We tabulate the work function, mean nearest-neighbour distance and surface energy for 11 films with (10-10) faces that contain tellurium. Every entry was calculated. The method is PBEsol, and the program is GPAW.

| crystal | crystal structure | film | work function (eV) | mean nearest-neighbour distance (Å) | surface energy (J/m²) |
|---|---|---|---|---|---|
| CrTe(10-10) | NiAs type | 3.5 Å | 4.5 | 2.748 | 0.6 |
| CoTe(10-10) | NiAs type | 13.3 Å | 4.6 | 2.522 | 0.7 |
| PtTe2(10-10) | CdI2 type | 7.0 Å | 4.9 | 2.631 | 0.5 |
| RhTe2(10-10) | CdI2 type | 10.2 Å | 4.7 | 2.571 | 0.8 |
| NiTe(10-10) | NiAs type | 10.3 Å | 4.7 | 2.564 | 0.6 |
| CrFeTe2(10-10) | P-3m1 | 6.9 Å | 4.6 | 2.578 | 0.8 |
| MnNiTe2(10-10) | P-3m1 | 3.5 Å | 4.6 | 2.622 | 0.6 |
| Sn3Te2Se(10-10) | P-3m1 | 3.8 Å | 4.3 | 2.844 | 0.5 |
| In2BiTe3(10-10) | P-3m1 | 3.8 Å | 4.5 | 2.839 | 0.4 |
| GeTe(10-10) | NiAs type | 18.4 Å | 4.4 | 2.881 | 0.3 |
| PdTe(10-10) | NiAs type | 7.2 Å | 4.7 | 2.706 | 0.5 |

Crystals with a higher surface energy mostly have a smaller mean nearest-neighbour distance. This is a tendency, not a strict rule. An exception: CrTe(10-10) has a surface energy of 0.6 J/m², above the 0.5 J/m² of PtTe2(10-10). Its mean nearest-neighbour distance, 2.748 Å, is larger than the 2.631 Å of PtTe2(10-10). CrFeTe2(10-10) and NiTe(10-10) are also an exception. CrFeTe2(10-10) has the higher surface energy, with 0.8 J/m² against 0.6 J/m². Yet its mean nearest-neighbour distance is larger, with 2.578 Å against 2.564 Å. The largest mean nearest-neighbour distance belongs to GeTe(10-10), with 2.881 Å. The smallest belongs to CoTe(10-10), with 2.522 Å.